**Summary of distance to the site's neighbours and change in volume per atom for point defects in crystals that contain germanium**

The table below lists the distance to the site's neighbours and change in volume per atom of 10 point defects in crystals that contain germanium, as calculated with PBEsol in GPAW 26.7.0.

| crystal | crystal structure | defect | mean distance to neighbours (Å) | change in volume (%) |
|---|---|---|---|---|
| GeO2 | P3_221 | 16.7% N | 1.85 | -0.3 |
| CeNi2Ge2 | I4/mmm | 10% Ga | 2.41 | 0.3 |
| MgGeP2 | I-42d | Bi-doped, cell of 32 atoms | 2.67 | 2.6 |
| SiGe7 | Cm | P-doped, cell of 32 atoms | 2.43 | 0.8 |
| SiGe11 | Cm | Al-doped, cell of 24 atoms | 2.46 | 0.4 |
| Si3Ge | P-4m2 | Sb-doped, cell of 32 atoms | 2.57 | 1.0 |
| GeSn2C | R3m | In-doped, cell of 28 atoms | 2.36 | -0.8 |
| SiGe | R-3m | As-doped, cell of 32 atoms | 2.47 | -0.2 |
| SiGe3 | P6_3mc | 16.7% Al, −1.6% biaxial strain in the (0001) plane | 2.47 | 2.4 |
| Si5Ge2 | Cm | 12.5% As | 2.44 | -0.3 |

In general, crystals with a larger distance to the site's neighbours also have a larger change in volume per atom, although the relation is not strict. The tendency is not followed by As-doped SiGe and P-doped SiGe7. Here As-doped SiGe has the larger distance to the site's neighbours, 2.47 Å compared with 2.43 Å, while its change in volume per atom of -0.2 % is smaller than the value of 0.8 % for P-doped SiGe7. At 2.6 %, the change in volume per atom of Bi-doped MgGeP2 is the largest in this set. That of In-doped GeSn2C, at -0.8 %, is the smallest. The distance to the site's neighbours is nearly the same for Al-doped SiGe11 and SiGe3 with 16.7% Al (2.46 Å and 2.47 Å), but their changes in volume per atom differ clearly, at 0.4 % and 2.4 %.